The density of states near the Fermi level, work function and surface energy reported here for 14 films that contain germanium are calculated values. I obtained them with PBEsol, as implemented in Quantum ESPRESSO, and list them in the table.

| crystal | crystal structure | film | DOS within 0.2 eV of the Fermi level (states/eV per atom) | work function (eV) | surface energy (J/m²) |
|---|---|---|---|---|---|
| Pd2SiGe(010) | Pmc2_1 | 18.5 Å | 0.387 | 4.4 | 1.77 |
| SiGe2Pb(11-20) | P3m1 | 6.2 Å | 0.321 | 4.5 | 0.56 |
| Fe2Co3Ge(10-10) | P-3m1 | 6.9 Å | 0.702 | 4.5 | 2.41 |
| ZnRu2Ge(110) | P4/mmm | 4.2 Å | 1.420 | 4.8 | 1.96 |
| MoSiGe(100) | I4mm | 8.1 Å | 0.633 | 4.8 | 2.55 |
| Cu2GeSe2S(010) | Imm2 | 11.5 Å | 0.190 | 4.9 | 0.31 |
| TaGe2(0001) | P6_222 | 13.5 Å | 0.633 | 4.4 | 2.01 |
| ZrAgGe(001) | I4/mmm | 7.2 Å | 0.372 | 3.9 | 1.61 |
| Si3Ge5C2(11-20) | R3m | 5.4 Å | 0.394 | 4.7 | 0.74 |
| GePb(11-20) | P3m1 | 3.9 Å | 0.463 | 4.0 | 0.47 |
| CaNiGeH(100) | P4/nmm | 3.9 Å | 0.533 | 3.9 | 1.08 |
| TiSiGe(110) | F222 | 4.2 Å | 0.510 | 3.8 | 1.94 |
| CoMoGe2(100) | P2_1 | 9.6 Å | 0.764 | 4.6 | 2.12 |
| TaW2Si4Ge2(010) | Cm | 9.2 Å | 0.664 | 4.4 | 2.31 |

I find the highest density of states near the Fermi level for ZnRu2Ge(110) (1.420 states/eV per atom) and the lowest density of states near the Fermi level for Cu2GeSe2S(010) (0.190 states/eV per atom). The surface energy and the density of states near the Fermi level broadly go together in this table. A higher surface energy usually comes with a higher density of states near the Fermi level. The trend breaks down for MoSiGe(100) relative to ZnRu2Ge(110). Its surface energy is higher, at 2.55 J/m² against 1.96 J/m², but its density of states near the Fermi level is lower, at 0.633 states/eV per atom against 1.420 states/eV per atom. With surface energies of 1.96 J/m² and 1.94 J/m², ZnRu2Ge(110) and TiSiGe(110) are almost alike in this respect. Their densities of states near the Fermi level, however, are distinctly different: 1.420 states/eV per atom and 0.510 states/eV per atom.